Results for point defects in crystals that contain calcium: density of states near the Fermi level and change in volume per atom

Listed below are the density of states near the Fermi level and change in volume per atom of 11 point defects in crystals that contain calcium, each computed at the PBE level with Quantum ESPRESSO 7.5.

```
crystal      crystal structure                                         defect  DOS within 0.4 eV of the Fermi level (states/eV per atom)  change in volume (%)
Ca2P                      R-3m  25% O, −1% biaxial strain in the (0001) plane                                                        0.5                  -5.2
Ca3Hf3Al2C2              P-4m2                                        8.33% W                                                        0.4                  -1.3
CaCo2As2                I4/mmm                                         25% Ge                                                        0.7                  -0.5
CaGaN                   P4/nmm                                         25% Zn                                                        0.2                  -0.3
CaIn2                 P6_3/mmc                     La-doped, cell of 36 atoms                                                        0.3                   0.4
CaAl2              cubic Laves                                       12.5% La                                                        0.5                   0.6
CaPt2              cubic Laves                                       6.25% Au                                                        0.6                   0.7
Sr5Ca3                  I4/mmm                     Ba-doped, cell of 32 atoms                                                        1.3                   1.3
CaFe2As2                I4/mmm                                         25% Ru                                                        0.6                   3.2
CaCuO2                  P4/mmm                                         25% Ag                                                        0.2                   3.9
SrCaAl4Si4                P2/m                                         25% In                                                        0.1                   3.9
```

Within this table, the change in volume per atom could not be predicted from the density of states near the Fermi level.